**Calculated mean nearest-neighbour distance, formation energy and transverse speed of sound of crystals that contain niobium**

For each of 12 crystals that contain niobium, the file records the mean nearest-neighbour distance, formation energy and transverse speed of sound as calculated with PET-MAD-S 1.6 using UPET.

| crystal | structure | mean nearest-neighbour distance (Å) | formation energy (eV/atom) | transverse speed of sound (km/s) |
|---|---|---|---|---|
| TiNbN2 | P-3m1 | 2.15 | -1.6438 | 5.27 |
| Hf3NbC2N2 | Cm | 2.25 | -1.4547 | 3.58 |
| Nb3CN2 | C2/m | 2.19 | -1.0265 | 3.95 |
| TaNbAsP | Pc | 2.56 | -0.8721 | 3.22 |
| Ta3Nb3C2N | P3 | 2.17 | -0.7942 | 2.94 |
| TaNb2C3 | Immm | 2.22 | -0.7129 | 3.55 |
| Nb6Si2CN3 | Amm2 | 2.30 | -0.5552 | 3.61 |
| Nb4Ru2CN | P-3m1 | 2.32 | -0.5405 | 2.61 |
| TaNbPd2 | Pmma | 2.71 | -0.3580 | 1.92 |
| Nb2Mo3 | C2/m | 2.76 | -0.0446 | 2.68 |
| Nb6InPb | Pm-3 | 2.72 | -0.0262 | 2.32 |
| TaNb | P4/mmm | 2.87 | -0.0006 | 1.31 |

Of the crystals listed, TaNb has the lowest transverse speed of sound (1.31 km/s) and TiNbN2 the highest (5.27 km/s). On the whole, transverse speed of sound and formation energy move in opposite directions: where the transverse speed of sound is higher, the formation energy tends to be lower. One counter-example is Nb6Si2CN3, whose transverse speed of sound of 3.61 km/s is higher than the 3.22 km/s of TaNbAsP. Even so, its formation energy is higher, at -0.5552 eV/atom compared with -0.8721 eV/atom. Hf3NbC2N2 (3.58 km/s) and TaNb2C3 (3.55 km/s) are almost matched in transverse speed of sound, yet their formation energy differs noticeably, at -1.4547 eV/atom and -0.7129 eV/atom respectively.